### How crystals that contain tellurium compare in volume per atom and density

Using BEEF-vdW as implemented in VASP, we computed the volume per atom and density of 8 crystals that contain tellurium, and the table shows them side by side. Unlike the other columns, the mean atomic mass comes straight from the formula rather than from the calculations.

| crystal | structure | volume per atom (Å³) | mean atomic mass (u) | density (g/cm³) |
|---|---|---|---|---|
| Cu2HgSnTe4 | Fmm2 | 32.249 | 119.60 | 6.16 |
| Cu2HgSnTe4 | Ama2 | 32.180 | 119.60 | 6.17 |
| ZrTe | NiAs type | 24.272 | 109.41 | 7.49 |
| Zn2Cd2Te3Se | P3m1 | 32.114 | 102.17 | 5.28 |
| Cu2GeTe3 | Imm2 | 28.460 | 97.09 | 5.66 |
| ZnCu2GeTe4 | I-4 | 28.867 | 96.94 | 5.58 |
| Ag4TeSe5 | I4/m | 23.218 | 95.39 | 6.82 |
| ZnCu2GeTe2Se2 | P1 | 25.933 | 84.78 | 5.43 |

As a rule, though not without exceptions, the mean atomic mass is higher where the volume per atom is larger. ZnCu2GeTe4 and ZrTe do not fit the pattern. The volume per atom of ZnCu2GeTe4, 28.867 Å³, is larger than that of ZrTe, 24.272 Å³, but its mean atomic mass is lower: 96.94 u versus 109.41 u.